For this table we took 8 crystals of three elements and ran LDA calculations in GPAW to get their effective hole mass and effective electron mass. Before any of this, the crystal structures had been relaxed with PBE. We did not compute the mean atomic mass. We just read it off the chemical formula.

```
crystal   structure  hole mass (mₑ)  electron mass (mₑ)  mean atomic mass (u)
NaSbO2         C2/c             1.1                 0.5                 44.19
Zn3HgS4        P3m1             0.3                 0.1                 65.62
ZrSiC2          R3m             0.8                 0.5                 35.83
TaNbS5           Cm             1.0                 0.6                 62.02
TiSi3O8        Immm             1.5                 1.4                 21.68
InAlN2         P3m1             0.4                 0.1                 42.45
SrPb2Cl6     I4/mmm             2.6                 1.1                 79.41
SiGe3O8        Cmmm             1.3                 0.3                 31.16
```

On the whole, effective electron mass and effective hole mass moved together here. Where the effective electron mass was larger, the effective hole mass was mostly larger. TaNbS5 and SiGe3O8 were among the cases that broke the trend. With 0.6 mₑ, TaNbS5 had an effective electron mass that was larger than the 0.3 mₑ of SiGe3O8, and still its effective hole mass of 1.0 mₑ was smaller than the 1.3 mₑ of SiGe3O8. SrPb2Cl6 stood out with the largest effective hole mass of the set, 2.6 mₑ, and Zn3HgS4 with the smallest effective hole mass, 0.3 mₑ.